### Films with (010) faces that contain oxygen compared by mean nearest-neighbour distance and surface energy

Below are 7 films with (010) faces that contain oxygen. The mean nearest-neighbour distance and surface energy shown for them are SevenNet-l3i5 results from SevenNet.

```
crystal,crystal structure,film,mean nearest-neighbour distance (Å),surface energy (J/m²)
ZnWO4(010),P2/c,11.6 Å,1.9038,0.3
TiTaO4(010),Cmmm,10.2 Å,1.9633,0.5
AlInCu2O4(010),C2/m,7.7 Å,1.8816,0.7
TiIrO4(010),Cmmm,9.8 Å,1.9377,0.8
Au2O3(010),Fdd2,9.6 Å,1.9921,0.9
GeSnO4(010),P2_12_12,7.7 Å,1.8700,1.1
NbNO(010),P2_1/c,10.0 Å,1.9711,2.1
```

In the table, NbNO(010) has the highest surface energy. That value is 2.1 J/m². At the other end sits ZnWO4(010), with 0.3 J/m². Sorting by mean nearest-neighbour distance does not sort the surface energy. The two look unrelated in this set of crystals.